The table below gives the density and minimum optical phonon frequency of 7 crystals that contain barium. All values come from MACE-MPA-0 calculations carried out in MACE.

| crystal | density (g/cm³) | min. optical phonon at Γ (cm⁻¹) |
|---|---|---|
| Ba2MgWO6 (Fm-3m) | 6.902 | 115.0 |
| Ba3Ta2PbO9 (P6_3/mmc) | 7.180 | -135.2 |
| PaBa2LaO6 (Fm-3m) | 6.554 | -169.6 |
| Ba2CaZr3O9 (Cmmm) | 5.378 | -138.3 |
| BaCaZr2O6 (Fm-3m) | 5.075 | -184.8 |
| Ba2ZnTeO6 (Fm-3m) | 6.572 | 110.8 |
| BaAu5 (P6/mmm) | 13.019 | 21.6 |

As a rule, though not without exception, the crystals with the higher density also show the higher minimum optical phonon frequency. Ba3Ta2PbO9 and Ba2ZnTeO6 depart from the trend. With a density of 7.180 g/cm³, Ba3Ta2PbO9 exceeds Ba2ZnTeO6 (6.572 g/cm³), yet the minimum optical phonon frequency of Ba3Ta2PbO9, -135.2 cm⁻¹, is lower than that of Ba2ZnTeO6, 110.8 cm⁻¹. The tendency fails again for BaAu5 and Ba2MgWO6. BaAu5 has the higher density, 13.019 g/cm³ against 6.902 g/cm³, while its minimum optical phonon frequency of 21.6 cm⁻¹ remains lower than the 115.0 cm⁻¹ we find for Ba2MgWO6. Among these crystals, Ba2MgWO6 has the highest minimum optical phonon frequency, 115.0 cm⁻¹, and BaCaZr2O6 the lowest, -184.8 cm⁻¹. For PaBa2LaO6 the density is 6.554 g/cm³, for Ba2ZnTeO6 it is 6.572 g/cm³, almost the same. The minimum optical phonon frequency, in contrast, differs clearly: -169.6 cm⁻¹ and 110.8 cm⁻¹. Whenever a phonon frequency in the table is negative, it represents an imaginary frequency, and the structure in question is not stable in this form.